The minimum direct gap, Young's modulus and bulk modulus of 12 crystals that contain tantalum follow, all computed in the unnamed code with PBE.

```
crystal        structure  minimum direct gap (eV)  Young's modulus (GPa)  bulk modulus (GPa)
Ta2O5               Pbam                    3.030                   51.0                  20
K4TaSbO6              P3                    3.127                   34.0                  37
TaCuO3              Cmcm                    1.624                   40.1                  50
YTaPb2O6            Amm2                    3.157                   46.2                  67
Li2TaNbO6            R-3                    2.966                  239.2                 142
YTaO4               C2/c                    4.286                  175.1                 146
YScTa2O8              C2                    3.958                  162.4                 154
YTaO4               P2_1                    3.439                  206.0                 157
Ba2TaAlO6          Fm-3m                    3.640                  234.4                 160
Sr4TaNbAl2O12     I4/mmm                    0.841                  265.9                 165
Li2TaPO6              R3                    3.939                  309.1                 174
CsLiTa2O6          Fm-3m                    2.121                  287.0                 186
```

The table shows no consistent connection between minimum direct gap and bulk modulus. Crystals that contain yttrium (4 in the table) average 3.710 eV in minimum direct gap, against 2.661 eV for the others. The largest minimum direct gap belongs to YTaO4 (C2/c) (4.286 eV), the smallest to Sr4TaNbAl2O12 (0.841 eV).